Calculated c-axis phonon-limited resistivity at 300 K, volume per atom and electron–phonon coupling constant for crystals that contain niobium

The table below lists c-axis phonon-limited resistivity at 300 K, volume per atom and electron–phonon coupling constant for 7 crystals that contain niobium, all calculated with r2SCAN in the unnamed code.

<table>
<tr><th>crystal</th><th>c-axis phonon-limited resistivity at 300 K (μΩ cm)</th><th>volume per atom (Å³)</th><th>electron–phonon coupling λ</th></tr>
<tr><td>NbAl5Rh4 (P4/mmm)</td><td>14</td><td>13.9</td><td>0.2</td></tr>
<tr><td>Nb3B2 (P4/mbm)</td><td>6</td><td>12.7</td><td>0.2</td></tr>
<tr><td>NbIr3 (P6_3/mmc)</td><td>7</td><td>14.8</td><td>0.2</td></tr>
<tr><td>HfNb5N6 (P-6m2)</td><td>47</td><td>10.8</td><td>0.2</td></tr>
<tr><td>Nb5MoN6 (P-6m2)</td><td>152</td><td>10.6</td><td>0.5</td></tr>
<tr><td>TaNbC2 (P-3m1)</td><td>21</td><td>11.8</td><td>0.6</td></tr>
<tr><td>TaNbC2 (R-3m)</td><td>26</td><td>11.2</td><td>1.0</td></tr>
</table>

For Nb5MoN6 the volume per atom is 10.6 Å³, the smallest in the set, whereas NbIr3 reaches 14.8 Å³, the largest. In general, a larger volume per atom goes with a lower c-axis phonon-limited resistivity at 300 K in this table. Compare NbAl5Rh4 with Nb3B2: NbAl5Rh4 has the larger volume per atom, 13.9 Å³ against 12.7 Å³, while its c-axis phonon-limited resistivity at 300 K of 14 μΩ cm is higher than the 6 μΩ cm of Nb3B2.